### Exercise: comparing minimum direct gaps across crystals that contain oxygen

For this exercise, 10 crystals that contain oxygen were calculated with revPBE+D3(BJ) in VASP, and the table gives their minimum direct gaps. The structures were not relaxed with the same method: that step was done earlier with PBE. The mean atomic mass in the table is simply derived from the formula of each crystal.

| crystal | mean atomic mass (u) | minimum direct gap (eV) |
|---|---|---|
| NaLiAl2O4 (Pc) | 18.5 | 4.520 |
| SiO2 (Imma) | 20.0 | 5.512 |
| SiGeO4 (P2_12_12) | 27.5 | 2.926 |
| AlGaCu2O4 (P-3m1) | 36.0 | 1.989 |
| SnO2 (rutile) | 50.2 | 0.702 |
| SnO2 (Pbcn) | 50.2 | 1.115 |
| In2Cd3GeO8 (Cm) | 54.8 | 0.562 |
| Sr4P2O (I4/mmm) | 61.2 | 1.345 |
| KBa4Sb3O (I4/mcm) | 107.7 | 1.134 |
| KBa4Bi3O (I4/mcm) | 136.8 | 0.890 |

On the whole, the minimum direct gap decreases as the mean atomic mass increases. A case that runs against it is KBa4Sb3O, whose mean atomic mass of 107.7 u exceeds the 50.2 u of SnO2 (rutile), while its minimum direct gap of 1.134 eV is larger than the value for SnO2 (rutile), 0.702 eV. The largest minimum direct gap in the table is that of SiO2, at 5.512 eV. At the other end stands In2Cd3GeO8, with 0.562 eV. Whether all of these crystals can be made is not something such calculations reveal. Some have only been studied on paper.